Results for carbon interstitials in crystals that contain carbon: defect formation energy, maximum shift of a host atom and density of states near the Fermi level

We calculated the defect formation energy, maximum shift of a host atom and density of states near the Fermi level of 9 carbon interstitials in crystals that contain carbon. The calculations used PBE and were run in GPAW 26.7.0.

| crystal | crystal structure | defect | defect formation energy (eV) | max. shift of a host atom (Å) | DOS within 0.4 eV of the Fermi level (states/eV per atom) |
|---|---|---|---|---|---|
| MoSiC2 | P6_3mc | C interstitial, cell of 33 atoms | 2.0 | 0.15 | 0.469 |
| NbAlMoC | P-6m2 | C interstitial, cell of 33 atoms | 0.8 | 0.19 | 0.473 |
| Ge7C | P-43m | C interstitial, cell of 33 atoms | 2.2 | 0.66 | 0.222 |
| Si6Ge5C | P3m1 | C interstitial, cell of 37 atoms | 3.5 | 0.43 | 0.124 |
| Si4Ge3C | P-43m | C interstitial, cell of 33 atoms | 2.0 | 0.70 | 0.209 |
| HfTaNbC3 | P3m1 | C interstitial, cell of 25 atoms | 4.7 | 0.33 | 0.275 |
| SiGe2C | P3m1 | C interstitial, cell of 37 atoms | 2.5 | 0.69 | 0.235 |
| MoSi3C4 | P3m1 | C interstitial, cell of 33 atoms | 1.9 | 0.39 | 0.244 |
| Si2GeC | P-4m2 | C interstitial, cell of 33 atoms | 0.7 | 0.68 | 0.195 |

As a tendency, the maximum shift of a host atom is smaller in crystals whose density of states near the Fermi level is higher. An exception to the trend: the C interstitial in SiGe2C has a higher density of states near the Fermi level than the C interstitial in Si6Ge5C (0.235 states/eV per atom against 0.124 states/eV per atom), but a larger maximum shift of a host atom (0.69 Å against 0.43 Å). Of the crystals in the table, 3 contain molybdenum. They average 0.395 states/eV per atom in density of states near the Fermi level. The remaining crystals average 0.210 states/eV per atom. Of all crystals in the table, the C interstitial in NbAlMoC has the highest density of states near the Fermi level and the C interstitial in Si6Ge5C the lowest.